# Calculated distance to the site's neighbours and change in volume per atom for point defects in crystals that contain selenium

Take 14 point defects in crystals that contain selenium. Their distance to the site's neighbours and change in volume per atom were worked out with LDA in VASP, and that is what the table shows.

| crystal | crystal structure | defect | mean distance to neighbours (Å) | change in volume (%) |
|---|---|---|---|---|
| Zn4SeS3 | P3m1 | P-doped, cell of 32 atoms | 2.28 | -0.046 |
| Hg4TeSe2S | Amm2 | 6.25% Cu | 2.41 | -2.514 |
| Mo2TeSe2S | P3m1 | 12.5% As | 2.50 | -1.097 |
| PdSe2 | Pa-3 | 12.5% Cu | 2.52 | -0.694 |
| In2Cu2Se3S | C2 | 8.33% Cl | 2.60 | 0.753 |
| LaSe | rock salt | N-doped, cell of 32 atoms | 2.67 | -1.943 |
| Cd2TeSe | P-4m2 | 12.5% Sb | 2.70 | -0.213 |
| MgZnSe2 | R3m | Br-doped, cell of 28 atoms | 2.72 | 2.289 |
| MgSnSeS | R3m | Cu-doped, cell of 28 atoms | 2.74 | -1.414 |
| Mg2Cd2SeS3 | Pmm2 | 12.5% Bi | 2.74 | 2.515 |
| LaY3Se4 | Pm-3m | Zr-doped, cell of 32 atoms | 2.74 | -2.328 |
| Sn4Se3S5 | P3m1 | 8.33% Bi | 2.81 | 0.530 |
| Pb3TeSe2 | C2/m | 25% As | 2.95 | -2.018 |
| PbSe | rock salt | 25% I | 3.15 | 6.473 |

- If you try to line up the distances to the site's neighbours against the changes in volume per atom, no clear pattern comes out for these crystals.
- PbSe with 25% I comes out with the largest change in volume per atom in the table, 6.473 %, while Hg4TeSe2S with 6.25% Cu has the smallest, -2.514 %.
- The distance to the site's neighbours of Br-doped MgZnSe2 is 2.72 Å and that of Zr-doped LaY3Se4 is 2.74 Å, about the same. Their changes in volume per atom, though, come out quite different: 2.289 % and -2.328 %.